The densities of states near the Fermi level of crystals that contain tungsten

The following table presents calculated values of the densities of states near the Fermi level for 15 crystals that contain tungsten. The calculations were performed in VASP 6.6.1 with r2SCAN+rVV10. The calculations were performed on crystal structures that had first been relaxed with r2SCAN+D3(BJ). The column for the mean atomic mass is derived from the formula of each crystal rather than from the calculations.

| crystal | structure | mean atomic mass (u) | DOS within 0.2 eV of the Fermi level (states/eV per atom) |
|---|---|---|---|
| NbWTe2S2 | Cm | 99 | 0.61 |
| ReWSe2S2 | P3m1 | 99 | 0.60 |
| TaWTe2S2 | Cm | 114 | 0.57 |
| WP2 | I4/mmm | 82 | 0.51 |
| NbWSe3S | P3m1 | 91 | 0.47 |
| NbWTe4 | Cm | 131 | 0.47 |
| TiWS4 | Cm | 60 | 0.46 |
| HfWSe4 | Cm | 113 | 0.46 |
| VWS4 | Cm | 61 | 0.44 |
| TaWSe2S2 | P3m1 | 98 | 0.40 |
| HfWTeS3 | P3m1 | 98 | 0.40 |
| VWMoS6 | Cm | 58 | 0.34 |
| ReWTe2S2 | P-6m2 | 115 | 0.27 |
| HfWTe2Se2 | P-6m2 | 129 | 0.27 |
| WSnS4 | Cm | 72 | 0.27 |

No clear connection between the mean atomic mass and the density of states near the Fermi level can be discerned in these data. In mean atomic mass, NbWTe2S2 and TaWSe2S2 are almost equal, at 99 u and 98 u. In density of states near the Fermi level, by contrast, they differ distinctly, at 0.61 states/eV per atom and 0.40 states/eV per atom. The mean density of states near the Fermi level is 0.52 states/eV per atom for the 3 crystals that contain niobium and 0.42 states/eV per atom for those that do not.